### Band gap and density for crystals that contain strontium

The table below gives calculated band gap and density for 13 crystals that contain strontium, obtained with PBEsol as implemented in Quantum ESPRESSO 7.5. The calculations say nothing about whether all of these crystals can be made. Some have only ever been proposed in theory.

| crystal | band gap (eV) | density (g/cm³) |
|---|---|---|
| SrScSi2Sn2 (Amm2) | 0.00 | 5.2 |
| SrCu7O12 (Im-3) | 0.00 | 6.3 |
| Sr2CrAgO4 (P4/mmm) | 0.00 | 5.9 |
| Sr3SnO (Pm-3m) | 0.00 | 5.0 |
| BaSrCdAs2 (P3m1) | 0.00 | 5.4 |
| SrCaMn2O6 (P4/mmm) | 0.00 | 5.2 |
| SrLa (WC type) | 0.00 | 4.5 |
| Sr2SnPbO6 (P4/mmm) | 0.00 | 7.0 |
| Sr2NbPbO6 (Fm-3m) | 0.00 | 6.4 |
| SrMgZrSnO6 (I-4) | 3.32 | 5.5 |
| SrAs2O6 (P-31m) | 3.37 | 4.9 |
| SrCaHf2O6 (P4mm) | 3.64 | 7.0 |
| SrCdF4 (P4/nmm) | 3.76 | 5.3 |

Within this table, density and band gap show no clear relationship. For SrCaMn2O6 and SrCdF4, the density is much the same, 5.2 g/cm³ as against 5.3 g/cm³. The band gap is not: 0.00 eV for SrCaMn2O6 and 3.76 eV for SrCdF4.